The 10 sheets that contain sulfur in this table are compared by minimum direct gap and energy above the bulk. The calculations used r2SCAN+D3(BJ)-ATM and were run in the unnamed code.

```
crystal	form	minimum direct gap (eV)	energy above the bulk (J/m²)
GaS	4 layers	2.5	0.22
SnS2	2 layers	2.1	0.23
WS2	5 layers	1.8	0.33
MoS2	2 layers	1.7	0.32
WTeS	single layer	1.7	0.40
ZrHfS4	2 layers	1.5	0.27
Sn2SeS3	2 layers	1.4	0.23
V2Pd3S8	3 layers	1.4	0.41
Sn4Se5S3	2 layers	1.2	0.25
BiSbS3	3 layers	1.1	0.22
```

No crystal in the table exceeds the minimum direct gap of GaS, which is 2.5 eV, and none falls below that of BiSbS3, which is 1.1 eV. Knowing the energy above the bulk of a crystal in this table does not allow a useful estimate of its minimum direct gap.